Calculations with r2SCAN in VASP gave the minimum direct gap, effective electron mass, lattice parameter c and lattice parameter b for 7 crystals of space group Pbcn, which are tabulated below.

| crystal | minimum direct gap (eV) | electron mass (mₑ) | c (Å) | b (Å) |
|---|---|---|---|---|
| SiO2 | 6.724 | 0.4 | 4.49 | 5.0313 |
| GeO2 | 2.718 | 0.2 | 4.78 | 5.3324 |
| Al2O3 | 6.602 | 0.4 | 4.94 | 4.7959 |
| Ga2O3 | 3.320 | 0.2 | 5.12 | 5.0112 |
| Sc2O3 | 4.180 | 1.4 | 5.50 | 5.3459 |
| Y2O3 | 4.897 | 1.2 | 5.88 | 5.7644 |
| La2O3 | 4.455 | 1.7 | 6.24 | 6.1827 |

Replacing one element by the next member of its group did not change the effective electron mass in a single direction: Sc2O3 1.4 mₑ, Y2O3 1.2 mₑ, La2O3 1.7 mₑ. A larger lattice parameter c was, as a rule, accompanied by a larger effective electron mass. The tendency did not hold for Ga2O3 compared with SiO2: with a larger lattice parameter c (5.12 Å against 4.49 Å), Ga2O3 had a smaller effective electron mass, 0.2 mₑ against 0.4 mₑ.